## Substitution energy, distance to the site's neighbours and change in volume per atom of point defects in crystals that contain selenium

The table lists the substitution energy, distance to the site's neighbours and change in volume per atom of 8 point defects in crystals that contain selenium, calculated with r2SCAN+rVV10 in VASP.

```
crystal      crystal structure                      defect  substitution energy (eV)  mean distance to neighbours (Å)  change in volume (%)
GeSe                      Pnma   C-doped, cell of 32 atoms                       3.9                            1.947                  −1.1
NiTeSe                    P3m1  Co-doped, cell of 27 atoms                       0.1                            2.447                   0.1
PtSe2                CdI2 type  Al-doped, cell of 27 atoms                      −1.1                            2.526                  −0.9
SnSe2                CdI2 type  Ti-doped, cell of 27 atoms                      −2.0                            2.609                  −1.1
HgSe                    P3_221  Pb-doped, cell of 24 atoms                      −0.4                            2.976                   0.5
ZrSe2                CdI2 type  Bi-doped, cell of 27 atoms                       3.0                            3.048                   1.1
Ge2Sb4Te7Se                 Pm  Br-doped, cell of 28 atoms                      −0.1                            3.049                   0.3
GeBi4Se7                 P-3m1  Zn-doped, cell of 36 atoms                       0.5                            3.058                  −2.1
```

In this table, change in volume per atom and distance to the site's neighbours show no clear relation.